# Computed band gaps of crystals that contain lutetium

Here are 11 crystals that contain lutetium with their band gaps, calculated with LDA (VWN) using FLEUR. All structures had been relaxed beforehand with PBEsol. Unlike the other columns, the mean atomic mass is simply worked out from the formula.

```
crystal        structure  band gap (eV)  mean atomic mass (u)
NaLuPd6O8           Pm-3           0.00                    60
LuGaIn2           P4/mmm           0.00                   119
LuBi           rock salt           0.00                   192
Lu2TiCoO6          Fm-3m           0.00                    55
Lu2FeRuSi2         P-4m2           0.00                    94
LuNiSb      half-Heusler           0.21                   118
LuScInN3            I4mm           0.33                    63
LuTaO4             P-4m2           1.96                    70
LaLuO3              R-3c           3.82                    72
LaLuO3              P3m1           3.97                    72
LuYO3               P3m1           4.14                    62
```

The mean atomic mass and the band gap don't seem to be related in any clear way here.